# Calculated volume per atom, Poisson's ratio and bulk modulus for crystals of space group Cmmm that contain platinum

This log entry collects the volume per atom, Poisson's ratio and bulk modulus of 11 crystals of space group Cmmm that contain platinum, calculated at the PET-OMat-S level in UPET.

| crystal | volume per atom (Å³) | Poisson's ratio | bulk modulus (GPa) |
|---|---|---|---|
| Al4Ni3Pt | 12.72 | 0.3401 | 164 |
| MnCr2Ni2Pt3 | 13.48 | 0.2436 | 153 |
| FeCoPt2 | 13.76 | 0.2231 | 136 |
| Ti2Al6CuPt3 | 14.91 | 0.3390 | 144 |
| MnPt7 | 15.38 | 0.3615 | 192 |
| TaNbAl10Pt4 | 15.52 | 0.3307 | 137 |
| LaCu2Pt3 | 17.68 | 0.3299 | 141 |
| LaPd2Pt3 | 18.91 | 0.3324 | 150 |
| CaAg2Pt3 | 19.70 | 0.3154 | 104 |
| AlIn3Pt2 | 21.35 | 0.3666 | 91 |
| Rb2Pt3Se2S2 | 27.86 | 0.3804 | 20 |

Range of bulk modulus: from 20 GPa for Rb2Pt3Se2S2 up to 192 GPa for MnPt7. As a rule, though with exceptions, the bulk modulus is lower in crystals whose volume per atom is larger. Not every pair follows the tendency. The volume per atom of LaPd2Pt3 is larger than that of FeCoPt2 (18.91 Å³ versus 13.76 Å³), while its bulk modulus of 150 GPa is higher than the 136 GPa of FeCoPt2.